Here we have 12 crystals that contain tungsten, and for each one the density, minimum direct gap and volume per atom were calculated with optB88-vdW, using CP2K.

```
crystal     structure  density (g/cm³)  minimum direct gap (eV)  volume per atom (Å³)
WS2               R3m            7.473                    1.815                  18.4
W2Mo2TeSe7         Pm            7.692                    1.051                  22.3
W2TeSe3          P3m1            8.886                    0.973                  22.8
WN2             P-6m2           12.126                    1.351                   9.7
WMoS4            Pmma            6.107                    1.532                  18.5
WMoTe2Se2        P3m1            7.904                    0.992                  24.3
W2TeSe3          C2/m            8.796                    1.198                  23.0
W3Te5Se            Cm            8.852                    0.887                  26.4
WMoSe4          P-3m1            7.692                    1.171                  21.4
ZnWO4            P2/c            7.718                    3.002                  11.2
WTeSe          P6_3mc            8.943                    1.152                  24.2
WMoSeS3          P3m1            6.622                    1.504                  19.0
```

Looking across the table, a larger volume per atom tends to come with a smaller minimum direct gap. An exception is WS2: its volume per atom is larger than that of WN2 (18.4 Å³ against 9.7 Å³), yet its minimum direct gap is larger (1.815 eV against 1.351 eV). The 8 crystals that contain selenium have a mean volume per atom of 22.9 Å³, while the others average 14.4 Å³. Of all the crystals here, the volume per atom is largest for W3Te5Se (26.4 Å³) and smallest for WN2 (9.7 Å³).